Crystals that contain calcium, band gap on the k-point mesh and maximum atomic spin moment

For 9 crystals that contain calcium, we calculated the band gap on the k-point mesh and maximum atomic spin moment with r2SCAN, using VASP. The results are collected in the following table. Before these calculations, all structures were relaxed with PBE+U. Zero stands for any gap under 0.1 eV. Unlike the other columns, the mean atomic mass is simply worked out from the formula.

```
crystal     structure  mean atomic mass (u)  gap on the k-point mesh (eV)  max. spin moment of an atom (μB)
CaLi2VF8          I-4                    21                           1.2                              1.03
Ca2MgCr2O7     Cmc2_1                    27                           0.3                              2.08
CaCrF5           C2/c                    27                           2.6                              2.85
KCaCrF6          P321                    27                           3.2                              2.87
CaCoF5           C2/c                    28                           1.3                              3.23
Ca3Cr2O7       Cmc2_1                    28                           0.4                              1.94
CaNi2O4          P2/c                    32                           0.2                              0.88
CaV3Rh4O12       Im-3                    40                           0.0                              1.87
Rb2Ca2FeO4       C2/m                    41                           1.3                              3.65
```

The largest maximum atomic spin moment in the table belongs to Rb2Ca2FeO4, with 3.65 μB, and the smallest to CaNi2O4, with 0.88 μB. Crystals with a larger maximum atomic spin moment mostly have a larger band gap on the k-point mesh as well. Ca2MgCr2O7 and CaLi2VF8 go against this tendency. With a maximum atomic spin moment of 2.08 μB, Ca2MgCr2O7 is above CaLi2VF8 (1.03 μB), while the band gap on the k-point mesh of Ca2MgCr2O7, 0.3 eV, is smaller than that of CaLi2VF8, 1.2 eV. Compare Rb2Ca2FeO4 with KCaCrF6 as well: with 3.65 μB against 2.87 μB, Rb2Ca2FeO4 has the larger maximum atomic spin moment, but with 1.3 eV against 3.2 eV, its band gap on the k-point mesh is smaller.